## Electron affinity, band gap and ionisation energy of selected films with (100) faces

Calculation setup: LDA, code SIESTA 5.4.2. The table gives electron affinity, band gap and ionisation energy for 19 films with (100) faces. Geometries come from an earlier relaxation with r2SCAN.

| crystal | crystal structure | film | electron affinity (eV) | band gap (eV) | ionisation energy (eV) |
|---|---|---|---|---|---|
| IrSnSe(100) | P2_1/c | 11.8 Å | 4.2 | 0.18 | 4.352 |
| CuAsS(100) | Pnma | 11.3 Å | 4.4 | 0.24 | 4.610 |
| HfNbO4(100) | P-42_1m | 9.6 Å | 4.2 | 0.44 | 4.628 |
| Al2GaInN4(100) | I-4 | 9.0 Å | 4.5 | 0.58 | 5.066 |
| Na3BiO4(100) | I-42m | 7.9 Å | 5.2 | 0.68 | 5.837 |
| Ga2InSb3(100) | I-4m2 | 4.4 Å | 4.0 | 0.79 | 4.831 |
| CsAg3S2(100) | C2/m | 7.3 Å | 3.3 | 0.94 | 4.272 |
| Ca4Bi2O(100) | I4/mmm | 4.7 Å | 2.1 | 1.06 | 3.146 |
| Sr2Ca2BiSbO(100) | I4mm | 4.8 Å | 1.8 | 1.07 | 2.841 |
| Ga2SeS(100) | Pmn2_1 | 9.3 Å | 4.3 | 1.09 | 5.343 |
| Ba2Sr2P2O(100) | I4/mmm | 4.8 Å | 0.3 | 1.45 | 1.776 |
| ZnSiN2(100) | Pna2_1 | 13.1 Å | 3.4 | 2.19 | 5.603 |
| Sr2HfSnO6(100) | I4/m | 8.5 Å | 3.6 | 2.42 | 6.056 |
| KNa2AsO4(100) | I-42m | 14.3 Å | 3.1 | 3.10 | 6.242 |
| MgZn4S5(100) | Imm2 | 3.8 Å | 3.2 | 3.34 | 6.501 |
| CaLi2SiO4(100) | I-42m | 7.6 Å | 3.6 | 3.55 | 7.113 |
| TaAlO4(100) | C2/m | 17.4 Å | 4.2 | 3.59 | 7.779 |
| ZrO2(100) | C2/m | 19.0 Å | 3.0 | 4.15 | 7.188 |
| SiO2(100) | rutile | 10.5 Å | 4.1 | 4.65 | 8.782 |

Of all entries, SiO2(100) has the highest ionisation energy, at 8.782 eV. Ba2Sr2P2O(100) has the lowest, at 1.776 eV. Crystals with a higher ionisation energy tend to have a larger band gap as well, though not without exceptions.

Al2GaInN4(100) goes against this: its ionisation energy is higher than that of Ba2Sr2P2O(100) (5.066 eV against 1.776 eV), yet its band gap is smaller (0.58 eV against 1.45 eV). HfNbO4(100) and Sr2Ca2BiSbO(100) are another exception: HfNbO4(100) has the higher ionisation energy (4.628 eV against 2.841 eV), yet its band gap is smaller (0.44 eV against 1.07 eV). For the 3 entries that contain strontium, the average ionisation energy comes to 3.558 eV, and for the remainder to 5.706 eV.